We calculate the net spin moments per atom of 8 crystals that contain manganese with mBEEF, using VASP, and collect the results in the table below. We take the crystal structures as relaxed with PBEsol and do not relax them again. The mean atomic mass does not come from the calculations. It follows from the formula.

```
crystal         net moment per atom (μB)  mean atomic mass (u)
MnPt7 (Cmmm)                        0.59                177.56
MnPt5 (Cmmm)                        0.80                171.72
Mn3Pt (P-4m2)                       0.00                 89.97
MnAl (P4/mmm)                       1.28                 40.96
MnN (I4/mmm)                        0.00                 34.47
Ti3MnS6 (R-3)                       0.33                 39.09
MnS (wurtzite)                      2.50                 43.50
MnPd5 (Cmmm)                        0.96                 97.84
```

We find no clear connection between the net spin moment per atom and the mean atomic mass here.